The table below lists mean nearest-neighbour distance, density and band gap for 10 crystals with the antifluorite structure. All values were calculated with WC in SIESTA 5.4.2.

```
crystal  mean nearest-neighbour distance (Å)  density (g/cm³)  band gap (eV)
Zn2Pb                                 2.8297              8.0            0.0
K2O                                   2.7445              2.5            2.0
Na2O                                  2.4094              2.4            1.9
Li2Se                                 2.5973              2.9            3.2
Cu2Ru                                 2.4477              8.4            0.0
Li2O                                  2.0100              2.0            4.9
Mg2Pb                                 2.9743              5.2            0.0
Cu2Pt                                 2.4785             11.4            0.0
Na2S                                  2.8367              1.8            2.5
Ti2Ni                                 2.5002              5.3            0.0
```

Moving one element down its group, we get Li2O 4.9 eV, Na2O 1.9 eV, K2O 2.0 eV. The band gap neither rises nor falls throughout. Band gap and density mostly move in opposite directions. Where the band gap is larger, the density is usually lower. Compare Li2Se with Na2O. Li2Se has the larger band gap of the two, 3.2 eV against 1.9 eV. Its density is still higher, 2.9 g/cm³ against 2.4 g/cm³. Averaged over the 3 crystals that contain oxygen, the band gap is 2.9 eV. For the rest it is 0.8 eV.